The band gaps reported here for 14 crystals of space group R-3 are calculated values. I obtained them with GLLB-SC, as implemented in GPAW 26.7.0, and list them in the table. All calculations start from structures that I relaxed previously with PBEsol. The mean atomic mass follows from the formula and does not depend on the calculations.

```
crystal    mean atomic mass (u)  band gap (eV)
Al2O3                        20           9.52
Al3GaO6                      25           7.75
ScGaO3                       33           7.41
NaNbO3                       33           6.77
LiNbO3                       30           6.56
CaCdC2O6                     27           6.40
Li2TaNbO6                    38           5.32
Ga2O3                        37           4.98
BaTiB2O6                     30           4.87
Li8PbO6                      24           4.70
ZnGeO3                       37           4.43
CdGeO3                       47           3.43
In2O3                        56           3.04
LiNbS3                       39           1.75
```

As a rule, though not without exception, a crystal with a larger band gap has a lower mean atomic mass here. An exception is ScGaO3: its band gap of 7.41 eV is larger than that of Li8PbO6 (4.70 eV), but its mean atomic mass is higher, 33 u compared with 24 u.